The following table gives the elastic constant C44 and minimum optical phonon frequency for 12 crystals that contain tungsten. The values are results of LDA calculations run in GPAW 26.7.0.

| crystal | C44 (GPa) | min. optical phonon at Γ (cm⁻¹) |
|---|---|---|
| TaNbW2 (F-43m) | 75.35 | 165.61 |
| TaW2Mo (F-43m) | 116.06 | 173.58 |
| NbW3 (P4/mmm) | 118.27 | 149.91 |
| WMoSe4 (P-6m2) | 21.45 | 27.29 |
| WS2 (P6_3/mmc) | 21.07 | 28.52 |
| WSe2 (P6_3/mmc) | 21.20 | 25.20 |
| WSiGe (I4mm) | 182.49 | 187.39 |
| TiTaRuW (F-43m) | 75.59 | 161.98 |
| WMoS4 (P-6m2) | 21.12 | 32.63 |
| TaNbRuW (F-43m) | 105.82 | 148.78 |
| WAs (I4_1md) | 84.16 | 104.07 |
| WMoTe4 (P-6m2) | 27.52 | 27.76 |

- The minimum optical phonon frequency and the elastic constant C44 show a broad tendency to go together. Crystals with a higher minimum optical phonon frequency mostly also have a higher elastic constant C44.
- A counterexample is provided by TaNbW2 and TaNbRuW. The former has the higher minimum optical phonon frequency, 165.61 cm⁻¹ as opposed to 148.78 cm⁻¹, but the lower elastic constant C44, 75.35 GPa as opposed to 105.82 GPa.
- Another case of this kind concerns WS2 and WMoSe4. The minimum optical phonon frequency of WS2, at 28.52 cm⁻¹, is higher than the 27.29 cm⁻¹ found for WMoSe4. Nevertheless, its elastic constant C44 is lower, with 21.07 GPa compared with 21.45 GPa.